# Computed Young's modulus, maximum zone-centre phonon frequency without LO shift, Debye temperature and elastic constant C12 for crystals that contain arsenic

This table contains the Young's modulus, maximum zone-centre phonon frequency without LO shift, Debye temperature and elastic constant C12 of 11 crystals that contain arsenic. All values were obtained from calculations with SevenNet-0 in SevenNet.

```
crystal       structure  Young's modulus (GPa)  max. phonon at Γ, no LO shift (cm⁻¹)  elastic Debye temperature (K)  C12 (GPa)
Li3AsO4          I4/mmm                  174.0                                719.56                         703.89         53
Al4As3P            P3m1                   90.3                                398.42                         380.35         54
KAsO2              R-3m                  110.6                                366.52                         434.89         71
BaFe2AsP           I4mm                   81.9                                342.49                         281.66         33
Ga5Sb2As2P          R3m                   49.3                                337.52                         217.56         36
Al3SbAs2          I-4m2                   65.5                                326.25                         288.46         33
In5As2P3          I-4m2                   63.7                                300.88                         245.72         33
AlAs        zinc blende                   89.9                                289.45                         361.35         52
Mg2CuAgAs2        P-4m2                   33.5                                228.85                         185.77         70
MnInAsSe            R3m                   42.7                                199.97                         199.99         41
InAs        zinc blende                   43.1                                187.83                         188.70         31
```

Of the crystals in the table, Li3AsO4 has the highest Young's modulus (174.0 GPa) and Mg2CuAgAs2 the lowest (33.5 GPa). On the whole, the Young's modulus is higher where the Debye temperature is higher. Compared with BaFe2AsP, Al3SbAs2 has the higher Debye temperature (288.46 K against 281.66 K) and nevertheless the lower Young's modulus (65.5 GPa against 81.9 GPa), contrary to the tendency. Separating the 3 crystals that contain indium from the remainder gives mean values of the Young's modulus of 49.8 GPa and 86.9 GPa, respectively.